# Computed Fermi velocity and volume per atom of selected crystals of space group P3m1

Using VASP 6.6.1 at the LDA level, we calculated the Fermi velocity and volume per atom of 9 crystals of space group P3m1. The values are listed below.

```
crystal,mean Fermi velocity (×10⁵ m/s),volume per atom (Å³)
TaVN,4.8,11.620
RhRu,4.9,13.179
HfNbN2,2.6,13.429
Pt2RhIr,3.5,14.272
AgRh,3.5,14.587
Ag2RhIr,4.0,14.761
TiAl2Rh,2.1,14.843
Tl2CO,4.9,17.706
GaBSbAs,8.4,19.081
```

At the top of the range for volume per atom is GaBSbAs, with 19.081 Å³. At the bottom is TaVN, with 11.620 Å³. No clear trend links the volume per atom to the Fermi velocity in these results.